**Computed density and Debye temperature for a set of crystals of space group Cm that contain antimony**

The table below lists the density and Debye temperature of 10 crystals of space group Cm that contain antimony, all calculated with PET-OMAD-S in UPET. Whether every crystal listed here can be made is not something these calculations can answer, and some are known only on paper.

```json
[
  {"crystal": "Al6SbAs3P2", "density (g/cm³)": 3.44, "elastic Debye temperature (K)": 377.91},
  {"crystal": "Al3SbAs2", "density (g/cm³)": 3.92, "elastic Debye temperature (K)": 328.26},
  {"crystal": "Al2GaSbAs2", "density (g/cm³)": 4.42, "elastic Debye temperature (K)": 316.39},
  {"crystal": "Ca2Mg3CdSb4", "density (g/cm³)": 4.52, "elastic Debye temperature (K)": 258.35},
  {"crystal": "Al2In4SbAs5", "density (g/cm³)": 5.11, "elastic Debye temperature (K)": 250.24},
  {"crystal": "Al3In2Sb2N3", "density (g/cm³)": 5.39, "elastic Debye temperature (K)": 318.55},
  {"crystal": "ScSbTe2S", "density (g/cm³)": 5.45, "elastic Debye temperature (K)": 187.24},
  {"crystal": "Mg6Bi3Sb", "density (g/cm³)": 5.49, "elastic Debye temperature (K)": 189.17},
  {"crystal": "GaIn4BSb6", "density (g/cm³)": 5.80, "elastic Debye temperature (K)": 203.31},
  {"crystal": "Ta5Sb3As", "density (g/cm³)": 12.49, "elastic Debye temperature (K)": 282.07}
]
```

Crystals with a higher Debye temperature mostly show a lower density, even if a few do not follow this pattern. One exception is Ta5Sb3As: its Debye temperature of 282.07 K is higher than that of ScSbTe2S (187.24 K), but its density, 12.49 g/cm³, is higher than the 5.45 g/cm³ of ScSbTe2S. If we separate out the 5 crystals that contain aluminium, their mean Debye temperature comes to 318.27 K, while the rest average 224.03 K. The Debye temperature spans a range from 187.24 K for ScSbTe2S to 377.91 K for Al6SbAs3P2.